For 6 crystals of space group P-43m, lattice parameter a and bulk modulus were calculated with CHGNet 0.3.0 using the chgnet package. The results are listed below.

```
crystal    a (Å)  bulk modulus (GPa)
ZnCd3Te4  6.5139                  34
Ga4Sb3As  6.0926                  35
Ge7Sn     5.8761                  47
ZnCd3Se4  6.0864                  47
Ga3InAs4  5.8776                  49
ZnCd3S4   5.8221                  53
```

Values of lattice parameter a range from 5.8221 Å for ZnCd3S4 to 6.5139 Å for ZnCd3Te4. Bulk modulus and lattice parameter a tend to move in opposite directions: where bulk modulus is higher, lattice parameter a is usually smaller.

The tendency does not hold for Ga3InAs4 and Ge7Sn. With bulk modulus values of 49 GPa and 47 GPa, the lattice parameter a of Ga3InAs4 is larger: 5.8776 Å against 5.8761 Å. In the series ZnCd3S4 5.8221 Å, ZnCd3Se4 6.0864 Å, ZnCd3Te4 6.5139 Å, only one element changes, and lattice parameter a increases at every step.